Using tblite at the GFN1-xTB level, the outward shift of the neighbours, maximum shift of a host atom and maximum gap near the Fermi level were computed for 6 tungsten vacancies in crystals that contain sulfur, and the table below reports them.

```
crystal   crystal structure                                                     defect  mean outward shift of neighbours (Å)  max. shift of a host atom (Å)  max. gap near the Fermi level (eV)
W3TeS5                    –  W vacancy (next to 5 S and 1 Te), sheet, cell of 26 atoms                                  -0.1                            0.6                                0.88
W4TeS7                 P3m1                  W vacancy (site 3 of 4), cell of 35 atoms                                   0.0                            0.3                                0.23
WSeS                      –                         W vacancy, sheet, cell of 35 atoms                                   0.0                            0.1                                1.02
W3MoS8                 Imm2                  W vacancy (site 1 of 2), cell of 23 atoms                                   0.0                            0.4                                0.34
W3SeS5                    –  W vacancy (next to 5 S and 1 Se), sheet, cell of 26 atoms                                   0.0                            0.1                                0.92
W2MoSeS5                  –  W vacancy (next to 5 S and 1 Se), sheet, cell of 26 atoms                                   0.0                            0.1                                0.71
```

The two properties tend to move in opposite directions: where the outward shift of the neighbours is larger, the maximum shift of a host atom is usually smaller. The 3 crystals that contain selenium have a mean maximum shift of a host atom of 0.1 Å, while the remaining crystals average 0.4 Å.